**Density and lattice parameter a across crystals of space group P-6 that contain germanium**

The table lists the density and lattice parameter a of 9 crystals of space group P-6 that contain germanium, calculated with LDA in VASP.

```json
[
  {"crystal": "Si3Ge3N8", "density (g/cm³)": 4.394, "a (Å)": 7.7901},
  {"crystal": "Ti3Co3Si2Ge", "density (g/cm³)": 6.636, "a (Å)": 5.9712},
  {"crystal": "Zr3Co3Si2Ge", "density (g/cm³)": 7.487, "a (Å)": 6.2568},
  {"crystal": "Nb3Co3Si2Ge", "density (g/cm³)": 8.243, "a (Å)": 6.1384},
  {"crystal": "Mn3Pd3Si2Ge", "density (g/cm³)": 8.422, "a (Å)": 6.3919},
  {"crystal": "Hf3Co3Si2Ge", "density (g/cm³)": 11.167, "a (Å)": 6.1988},
  {"crystal": "Ta3Co3Si2Ge", "density (g/cm³)": 12.021, "a (Å)": 6.1234},
  {"crystal": "Pd3W3Si2Ge", "density (g/cm³)": 12.990, "a (Å)": 6.1791},
  {"crystal": "Pd3W3SiGe2", "density (g/cm³)": 13.289, "a (Å)": 6.1927}
]
```

Within this set, density and lattice parameter a appear unrelated. Mean lattice parameter a: 6.1377 Å for the 5 crystals that contain cobalt, 6.6384 Å for the others. Moving one element down its group does not shift the lattice parameter a consistently: Ti3Co3Si2Ge 5.9712 Å, Zr3Co3Si2Ge 6.2568 Å, Hf3Co3Si2Ge 6.1988 Å. Compared with measurement, LDA usually gives slightly smaller volumes and hence slightly higher densities. These results say nothing about whether each crystal can be made, and some are known only on paper.